Survey of work function and surface energy in films that contain zinc

The table lists the work function and surface energy of 16 films that contain zinc, calculated with PBEsol in VASP.

```
crystal	crystal structure	film	work function (eV)	surface energy (J/m²)
MgZnO2(100)	Cmmm	15.5 Å	6.0	2.958
ZnGeN2(10-10)	R-3m	5.1 Å	5.4	1.396
ZnO(110)	rock salt	9.0 Å	5.2	1.603
ZnAlPd4(100)	Pmn2_1	6.1 Å	4.7	1.753
ZnCu3(110)	Pmmm	4.2 Å	4.7	1.374
Zn2PdPt(001)	Cmcm	8.1 Å	4.7	1.726
ZnIr2B2(101)	I4/mmm	11.5 Å	4.7	2.571
Mn2ZnNi(110)	P4/mmm	4.1 Å	4.6	1.810
ZnCu5(10-10)	P-3m1	8.8 Å	4.5	1.602
ZnAl4Ni(100)	I422	6.0 Å	4.4	1.239
ZnCu2(100)	I4/mmm	3.9 Å	4.3	1.683
Zn2Al3(001)	Immm	7.1 Å	4.1	1.065
ScZn3(0001)	P6_3/mmc	8.6 Å	4.0	1.240
Ca2ZnN2(100)	I4/mmm	5.3 Å	3.5	1.465
LiZn(110)	CsCl type	17.2 Å	3.4	0.662
Sr3Zn4Sb4(110)	Immm	13.1 Å	3.1	0.379
```

The surface energy and the work function broadly increase together across the table. The trend does not hold for Mn2ZnNi(110) against ZnGeN2(10-10). Although Mn2ZnNi(110) has a higher surface energy, 1.810 J/m² compared with 1.396 J/m², its work function of 4.6 eV is smaller than the 5.4 eV of ZnGeN2(10-10). At the two ends of the range in work function stand MgZnO2(100), with 6.0 eV, and Sr3Zn4Sb4(110), with 3.1 eV.